For this exercise I calculated the band gap, density, formation energy and mean nearest-neighbour distance of 11 crystals that contain sulfur with r2SCAN+D3(BJ), running the unnamed code, and collected the results in the table below.

| crystal | structure | band gap (eV) | density (g/cm³) | formation energy (eV/atom) | mean nearest-neighbour distance (Å) |
|---|---|---|---|---|---|
| Th2SeS5 | Pm | 1.88 | 5.54 | −1.8107 | 2.506 |
| Zr3Te2Se2S2 | C2 | 0.37 | 5.10 | −1.4915 | 2.659 |
| Hf4PtSe8S2 | P3m1 | 0.58 | 7.42 | −1.3938 | 2.610 |
| Nb3SeS5 | R3 | 0.00 | 4.84 | −1.2040 | 2.480 |
| Hf2Te3S | C2/m | 0.00 | 7.05 | −1.1878 | 2.697 |
| TaNbMo2S8 | Pm | 0.00 | 5.40 | −1.1672 | 2.420 |
| Ga8Se5S3 | P3m1 | 1.60 | 4.65 | −0.7303 | 2.405 |
| GeSn2Se5S | Cm | 0.63 | 5.50 | −0.3618 | 2.589 |
| Sb4Te3S3 | P2/m | 0.00 | 5.63 | −0.1855 | 2.753 |
| BiAsTe2S | R3m | 0.00 | 6.78 | −0.0806 | 2.882 |
| H2C7S6 | P-1 | 1.18 | 2.03 | 0.2294 | 1.437 |

Of all entries, BiAsTe2S has the largest mean nearest-neighbour distance, at 2.882 Å, and H2C7S6 the smallest, at 1.437 Å. On the whole, mean nearest-neighbour distance rises with density in this table, though not in every case. There are exceptions, such as Th2SeS5 and Zr3Te2Se2S2: Th2SeS5 has the higher density (5.54 g/cm³ against 5.10 g/cm³), yet its mean nearest-neighbour distance is smaller (2.506 Å against 2.659 Å).